**Poisson's ratio, static permittivity, birefringence and refractive index across a set of crystals that contain thorium**

Each row of the table is one of 7 crystals that contain thorium. The columns hold Poisson's ratio, static permittivity, birefringence and refractive index. These were obtained from calculations with PBEsol in the unnamed code.

| crystal | structure | Poisson's ratio | static relative permittivity | birefringence, extraordinary less ordinary index | long-wavelength refractive index |
|---|---|---|---|---|---|
| Th2BrN2Cl | P4mm | 0.263 | 22 | -0.1714 | 2.521 |
| ThHf2O6 | P-31m | 0.319 | 23 | -0.1201 | 2.137 |
| ThZr2O6 | P-31m | 0.320 | 25 | -0.1461 | 2.178 |
| ThSn2O6 | P-31m | 0.327 | 15 | -0.0540 | 2.074 |
| ThSiO4 | I4_1/amd | 0.347 | 13 | 0.0586 | 1.944 |
| Th2SiGeO8 | I-4m2 | 0.351 | 14 | 0.0689 | 1.976 |
| ThGeO4 | I4_1/amd | 0.352 | 14 | 0.0832 | 2.011 |

Sorting by Poisson's ratio gives a rough picture of the birefringence. Crystals with a higher Poisson's ratio mostly also have a higher birefringence. ThZr2O6 and ThHf2O6 are an example of an exception. Although the Poisson's ratio of ThZr2O6 is higher, at 0.320 against 0.319, its birefringence is lower, at -0.1461 against -0.1201.